# Static permittivity, density, refractive index and minimum direct gap of crystals that contain aluminium: calculated values

This table gives calculated values of the static permittivity, density, refractive index and minimum direct gap for 6 crystals that contain aluminium. The calculations used r2SCAN and were carried out in the unnamed code.

| crystal | static relative permittivity | density (g/cm³) | long-wavelength refractive index | minimum direct gap (eV) |
|---|---|---|---|---|
| AlPSe2S2 (C2) | 7 | 3.118 | 2.291 | 2.1 |
| Al5GaSb6 (Pmm2) | 12 | 4.407 | 3.300 | 1.4 |
| AlCuSe2 (P6_3/mmc) | 10 | 4.697 | 2.621 | 1.5 |
| Al2Ga2SnO8 (C2/m) | 9 | 5.048 | 1.823 | 3.8 |
| YAlO3 (Pnma) | 17 | 5.349 | 1.961 | 6.3 |
| AlIn3O6 (R3) | 12 | 6.735 | 2.033 | 2.5 |

A higher density is, for the most part, accompanied by a larger minimum direct gap. Al5GaSb6 and AlPSe2S2 do not follow the tendency. The density is 4.407 g/cm³ for Al5GaSb6 and 3.118 g/cm³ for AlPSe2S2, so higher for Al5GaSb6, while the minimum direct gap of Al5GaSb6 (1.4 eV) is smaller than that of AlPSe2S2 (2.1 eV). On average, the density is 5.711 g/cm³ for the 3 crystals that contain oxygen and 4.074 g/cm³ for the others. Among the crystals in the table, AlIn3O6 has the highest density, at 6.735 g/cm³, and AlPSe2S2 has the lowest density, at 3.118 g/cm³.